## Computed volume per atom and Debye temperature of selected crystals of three elements

For 11 crystals of three elements, the volume per atom and Debye temperature were calculated with MACE at the MACE-MPA-0 level. The results are given in the table.

```
crystal	structure	volume per atom (Å³)	elastic Debye temperature (K)
Fe9NiPd2	P4/mmm	12.6	380
ScAgO3	cubic perovskite	12.9	340
ScNbB2	Pmc2_1	12.2	658
In2Ni3Sb	P6/mmm	17.5	294
AlIn3O6	R-3	12.1	472
Nb2AsP3	Cm	16.4	471
Zr2HfN3	I4/mmm	12.1	538
Hf2VN3	P2/m	10.9	476
AlGa4N5	C2/m	9.5	671
TaPO5	P4/nmm	12.2	500
Ge2N2O	Cmc2_1	14.2	461
```

Among the crystals listed, the volume per atom is largest for In2Ni3Sb, at 17.5 Å³, and smallest for AlGa4N5, at 9.5 Å³. A larger volume per atom is, in most cases, accompanied by a lower Debye temperature. A departure from this tendency is seen for ScNbB2 and Hf2VN3. Although the volume per atom of ScNbB2 (12.2 Å³) is larger than that of Hf2VN3 (10.9 Å³), its Debye temperature is higher, at 658 K against 476 K. The mean volume per atom is 11.7 Å³ for the 4 crystals that contain nitrogen and 13.7 Å³ for those that do not. A pair with closely matching volumes per atom is formed by ScNbB2 (12.2 Å³) and AlIn3O6 (12.1 Å³). Their Debye temperatures are nevertheless clearly apart, at 658 K and 472 K.